### Table of effective hole mass and density for crystals of space group I4/mmm that contain sulfur

Listed below are the effective hole mass and density of 8 crystals of space group I4/mmm that contain sulfur. All values were calculated with PBE using VASP. It should be kept in mind that volumes calculated with PBE are usually slightly above measured values. The densities are therefore slightly too low.

```
crystal    hole mass (mₑ)  density (g/cm³)
RbAgS               1.396             3.29
BaS2                1.051             3.64
Sc2SO2              0.639             3.57
Mg5Te4S             0.539             4.39
Ba2Hf2SO5           0.506             7.52
ZnPb2S3             0.493             6.41
Pb3Te2S             0.160             7.67
Pb5Te4S             0.141             7.74
```

The highest density in the table is found for Pb5Te4S (7.74 g/cm³), the lowest for RbAgS (3.29 g/cm³). Crystals with a higher density tend to have a smaller effective hole mass. BaS2 does not follow this tendency. Compared with Sc2SO2, it has the higher density (3.64 g/cm³ against 3.57 g/cm³), but the larger effective hole mass (1.051 mₑ against 0.639 mₑ).